**Minimum direct gap and electron affinity across films with (11-20) faces**

Listed are 16 films with (11-20) faces with their minimum direct gap and electron affinity, as calculated with PBEsol in VASP 6.6.1. All structures had been relaxed with PBE before these calculations.

<table>
<tr><th>crystal</th><th>crystal structure</th><th>film</th><th>minimum direct gap (eV)</th><th>electron affinity (eV)</th></tr>
<tr><td>BN(11-20)</td><td>wurtzite</td><td>7.7 Å</td><td>4.140</td><td>2.778</td></tr>
<tr><td>SiGe(11-20)</td><td>P-3m1</td><td>4.0 Å, H-capped</td><td>2.808</td><td>2.899</td></tr>
<tr><td>Si2GeSn(11-20)</td><td>R3m</td><td>4.1 Å, H-capped</td><td>1.906</td><td>3.146</td></tr>
<tr><td>Ge(11-20)</td><td>P6_3/mmc</td><td>8.1 Å, H-capped</td><td>1.479</td><td>3.373</td></tr>
<tr><td>Si3Ge(11-20)</td><td>P3m1</td><td>11.7 Å, H-capped</td><td>1.471</td><td>3.479</td></tr>
<tr><td>GaIn2As2P(11-20)</td><td>P3m1</td><td>4.2 Å</td><td>1.755</td><td>3.691</td></tr>
<tr><td>Al4C3(11-20)</td><td>R-3m</td><td>8.4 Å</td><td>1.165</td><td>3.859</td></tr>
<tr><td>Al2TeC(11-20)</td><td>R3m</td><td>11.0 Å</td><td>0.598</td><td>4.066</td></tr>
<tr><td>CuAgCl2(11-20)</td><td>P3m1</td><td>5.9 Å</td><td>1.520</td><td>4.121</td></tr>
<tr><td>Cd2TeSe(11-20)</td><td>R3m</td><td>9.1 Å</td><td>1.257</td><td>4.277</td></tr>
<tr><td>Ge3C(11-20)</td><td>–</td><td>7 Å, Ge at the surface</td><td>0.473</td><td>4.348</td></tr>
<tr><td>Al2PN(11-20)</td><td>P3m1</td><td>15.7 Å</td><td>0.463</td><td>4.476</td></tr>
<tr><td>CdHgSeS(11-20)</td><td>–</td><td>9 Å, S at the surface</td><td>1.097</td><td>4.670</td></tr>
<tr><td>ScInO3(11-20)</td><td>R3c</td><td>10.9 Å</td><td>1.929</td><td>4.697</td></tr>
<tr><td>LiGaSe2(11-20)</td><td>R3m</td><td>12.2 Å</td><td>0.862</td><td>4.708</td></tr>
<tr><td>InN(11-20)</td><td>wurtzite</td><td>5.4 Å</td><td>0.351</td><td>4.903</td></tr>
</table>

A larger minimum direct gap generally goes with a smaller electron affinity in this set. The trend does not hold for ScInO3(11-20) and Al4C3(11-20). With 1.929 eV against 1.165 eV, the minimum direct gap of ScInO3(11-20) is larger, while its electron affinity, 4.697 eV against 3.859 eV, is larger. For Si2GeSn(11-20) and ScInO3(11-20), the minimum direct gap is nearly equal (1.906 eV, 1.929 eV), whereas the electron affinity is clearly not (3.146 eV, 4.697 eV).